We calculated the effective electron mass, effective hole mass and band gap of 15 crystals of space group R3m using mBJ as implemented in VASP, and the results are collected in the following table. The crystal structures used in these calculations had previously been relaxed at the PBEsol level.

| crystal | electron mass (mₑ) | hole mass (mₑ) | band gap (eV) |
|---|---|---|---|
| Ge4PbTe2Se3 | 0.246 | 0.1 | 0.5 |
| CdPb3Se3S | 0.201 | 0.3 | 1.1 |
| ScAgTe2 | 0.627 | 0.3 | 0.7 |
| AlBAsN | 0.396 | 0.3 | 1.1 |
| ZnPbSeS | 0.250 | 0.3 | 0.7 |
| CuSbS2 | 0.830 | 0.3 | 1.0 |
| Al5As3P2 | 0.363 | 0.4 | 2.1 |
| Zn2Cd3Se2S3 | 0.223 | 0.5 | 2.6 |
| MgZn3SeS3 | 0.267 | 0.6 | 3.2 |
| ZrSiC2 | 0.533 | 0.7 | 1.5 |
| In2Cd3O6 | 0.284 | 1.3 | 1.8 |
| MgTiO3 | 1.364 | 1.7 | 3.6 |
| Mg3ScGaO6 | 0.668 | 1.7 | 4.7 |
| Ga2Cd3O6 | 0.330 | 2.1 | 1.1 |
| ScBN2 | 1.465 | 3.2 | 3.6 |

The effective hole mass and the band gap tend to increase together, so that crystals whose effective hole mass is larger mostly show a larger band gap. Not all pairs follow the trend. For Ga2Cd3O6, the effective hole mass is larger than for Zn2Cd3Se2S3 (2.1 mₑ against 0.5 mₑ), while the band gap of Ga2Cd3O6 (1.1 eV) is smaller than that of Zn2Cd3Se2S3 (2.6 eV). The band gap is largest for Mg3ScGaO6 (4.7 eV) and smallest for Ge4PbTe2Se3 (0.5 eV).